Calculated values for crystals of three elements: elastic constant C44, elastic constant C12, mean nearest-neighbour distance and density

The table that follows gives calculated values of elastic constant C44, elastic constant C12, mean nearest-neighbour distance and density for 9 crystals of three elements. All calculations were run in SevenNet with SevenNet-l3i5.

```
crystal           C44 (GPa)  C12 (GPa)  mean nearest-neighbour distance (Å)  density (g/cm³)
Cu6PtRh (P-6m2)       38.54     163.28                               2.5990            11.11
Ti2PtRh (P4/mmm)      48.81     201.17                               2.7313            10.46
TaIn6Mo (P4/mmm)      20.50     136.98                               2.9394             9.70
CrMoC (P3m1)          74.87     212.20                               2.0366             7.75
Ce2TiO6 (P-3m1)      104.75     143.76                               2.1819             6.40
MnSnO3 (R32)          48.80     127.94                               2.1068             5.87
BaMg2Bi2 (P-3m1)      12.79      25.68                               3.1108             5.71
Zn2TeSe (P-4m2)       30.06      27.71                               2.5565             5.28
Mg4AsBr5 (P-62m)      17.16      33.02                               2.6234             3.20
```

A higher elastic constant C44 generally goes along with a higher elastic constant C12 in this table. A comparison of Ce2TiO6 with Ti2PtRh runs the other way. With 104.75 GPa against 48.81 GPa, the elastic constant C44 of Ce2TiO6 is higher, while its elastic constant C12, 143.76 GPa against 201.17 GPa, is lower.